Maximum atomic spin moments across a set of crystals that contain strontium

We calculated the maximum atomic spin moments of 8 crystals that contain strontium with WC, running the calculations in Quantum ESPRESSO 7.5. The table gathers the results. Before these calculations, the crystal structures had been relaxed with a different method, PBE. Note the difference in origin: the mean atomic mass follows from the formula, not from the calculations.

| crystal | structure | max. spin moment of an atom (μB) | mean atomic mass (u) |
|---|---|---|---|
| BaSrMn2O6 | P6_3/mmc | 2.4 | 43 |
| SrMnO3 | P6_3/mmc | 2.4 | 38 |
| SrCoO2 | P4/mmm | 1.8 | 45 |
| Sr2RuSnO6 | I4/m | 1.1 | 49 |
| Sr2TiRuO6 | P4/mbm | 0.8 | 42 |
| SrLiTiH6 | F-43m | 0.5 | 16 |
| Sr2MgReO6 | Fm-3m | 0.4 | 48 |
| Sr2TiRuO6 | I4/m | 0.0 | 42 |

It is worth checking whether maximum atomic spin moment and mean atomic mass are related. In this table they show no clear connection. Splitting the table helps here. Crystals that contain titanium, 3 in all, average 0.4 μB in maximum atomic spin moment, and the rest average 1.6 μB.